**Elastic constant C11 and elastic constant C44 of crystals that contain hafnium: calculated values**

This table gives calculated values of the elastic constant C11 and elastic constant C44 for 8 crystals that contain hafnium. The calculations used PET-OMat-S and were carried out in UPET 0.3.1. These calculations make no statement about whether the crystals can all be obtained, and certain of them are known only as computed structures.

```
crystal     structure  C11 (GPa)  C44 (GPa)
ZrHf          WC type     161.94       41.7
HfTi5Ge4         P4/m     260.85       98.2
HfCoNiSi2       I-4m2     252.21       96.5
Zr2HfW3N6         P-6     446.64      155.2
HfTi2N3        I4/mmm     464.55      116.0
MgHfAs2         I-42d      70.21       17.4
MgHfCu2O4       P-6m2     164.71       25.7
Hf3Al2W3C4       P3m1     332.55      148.9
```

As a rule, though with some deviations, the crystals whose elastic constant C11 is higher are also those whose elastic constant C44 is higher. HfTi2N3 and Zr2HfW3N6 do not follow the tendency. The elastic constant C11 is 464.55 GPa for HfTi2N3 and 446.64 GPa for Zr2HfW3N6, so higher for HfTi2N3, while the elastic constant C44 of HfTi2N3 (116.0 GPa) is lower than that of Zr2HfW3N6 (155.2 GPa). The elastic constant C11 ranges from 70.21 GPa for MgHfAs2 to 464.55 GPa for HfTi2N3.